We ran r2SCAN calculations in the unnamed code on 14 bromine-doped crystals and collected their change in volume per atom, distance to the site's neighbours and maximum gap near the Fermi level in the table below.

```
crystal       crystal structure                      defect  change in volume (%)  mean distance to neighbours (Å)  max. gap near the Fermi level (eV)
Cd5Te2SeS2                  R3m  Br-doped, cell of 30 atoms                   0.6                            2.925                               0.217
CdGeP2                    I-42d  Br-doped, cell of 32 atoms                   2.2                            2.808                               0.602
MgZn4Te5                    R3m  Br-doped, cell of 30 atoms                   0.9                            2.788                               1.605
ZnSnP2                    I-42d  Br-doped, cell of 32 atoms                   2.4                            2.784                               0.410
GeO2                   P4_12_12  Br-doped, cell of 24 atoms                  17.7                            2.659                               1.961
ZnS                         R3m  Br-doped, cell of 30 atoms                   3.3                            2.654                               2.481
Cu2AgPS4                 Pmn2_1  Br-doped, cell of 32 atoms                   2.8                            2.647                               0.807
Rb3Cr2Cl9              P6_3/mmc  Br-doped, cell of 28 atoms                   1.0                            2.604                               2.374
Ba5Ta4O15                 P-3m1  Br-doped, cell of 24 atoms                   7.4                            2.564                               3.200
Ga2S3                        Cc  Br-doped, cell of 30 atoms                   2.6                            2.466                               1.683
CuBS2                     I-42d  Br-doped, cell of 32 atoms                   2.5                            2.260                               0.863
MgO2                       Pa-3  Br-doped, cell of 48 atoms                   4.4                            2.204                               1.965
LiH3C3N3ClO3                R3m  Br-doped, cell of 56 atoms                   1.7                            2.173                               5.084
BeO                    P4_2/mnm  Br-doped, cell of 64 atoms                   4.8                            2.127                               7.347
```

- On the whole, the maximum gap near the Fermi level goes down as the distance to the site's neighbours goes up. Expect some exceptions.
- For Br-doped ZnS and Br-doped CuBS2 the rule breaks down. The distance to the site's neighbours is 2.654 Å for Br-doped ZnS and 2.260 Å for Br-doped CuBS2, while the maximum gap near the Fermi level is 2.481 eV for Br-doped ZnS and 0.863 eV for Br-doped CuBS2, so the maximum gap near the Fermi level of Br-doped ZnS is larger.
- Br-doped Ba5Ta4O15 and Br-doped MgO2 likewise do not follow the tendency. Although Br-doped Ba5Ta4O15 has the larger distance to the site's neighbours of the two (2.564 Å versus 2.204 Å), Br-doped Ba5Ta4O15 has a larger maximum gap near the Fermi level, with 3.200 eV versus 1.965 eV for Br-doped MgO2.
- Br-doped MgO2 and Br-doped LiH3C3N3ClO3 have nearly the same distance to the site's neighbours, 2.204 Å and 2.173 Å, but clearly different values of the maximum gap near the Fermi level, 1.965 eV and 5.084 eV.